# Defect formation energy and maximum shift of a host atom of point defects in crystals that contain molybdenum

The table below gives defect formation energy and maximum shift of a host atom for 8 point defects in crystals that contain molybdenum. All values were obtained from SevenNet-0+D3(BJ) calculations carried out in SevenNet.

| crystal | crystal structure | defect | defect formation energy (eV) | max. shift of a host atom (Å) |
|---|---|---|---|---|
| MoSe2 | P6_3/mmc | Se-on-Mo antisite, cell of 24 atoms | 4.815 | 0.39 |
| WMoTeS3 | P3m1 | Te-on-S antisite (site 1 of 3), cell of 24 atoms | 1.340 | 0.11 |
| MoS2 | P6_3/mmc | Mo vacancy, +1.5% biaxial strain in the (0001) plane, cell of 23 atoms | 2.725 | 0.05 |
| WMo3S8 | Pmm2 | S vacancy (site 2 of 4), cell of 23 atoms | 3.154 | 0.08 |
| Mo4SeS7 | P3m1 | S-on-Se antisite, cell of 48 atoms | -0.532 | 0.03 |
| Mo2TeSeS2 | P3m1 | S-on-Se antisite, −3% biaxial strain in the (0001) plane, cell of 24 atoms | -0.552 | 0.02 |
| WMoTe2Se2 | P3m1 | W vacancy, cell of 23 atoms | 1.523 | 0.27 |
| MoSeS | P-6m2 | S vacancy, cell of 23 atoms | 3.391 | 0.11 |

Of all entries, the Se-on-Mo antisite in MoSe2 shows the largest maximum shift of a host atom and the S-on-Se antisite in Mo2TeSeS2 the smallest, at 0.39 Å and 0.02 Å respectively. Crystals with a larger maximum shift of a host atom tend to have a higher defect formation energy as well, although the trend is not strict. An example that departs from the trend is the Te-on-S antisite in WMoTeS3. Its maximum shift of a host atom of 0.11 Å lies above the 0.05 Å of the Mo vacancy in MoS2, yet its defect formation energy is lower: 1.340 eV against 2.725 eV. A further exception is found for the W vacancy in WMoTe2Se2 and the S vacancy in WMo3S8: the W vacancy in WMoTe2Se2 has the larger maximum shift of a host atom (0.27 Å against 0.08 Å), yet its defect formation energy of 1.523 eV is lower than the value of 3.154 eV for the S vacancy in WMo3S8.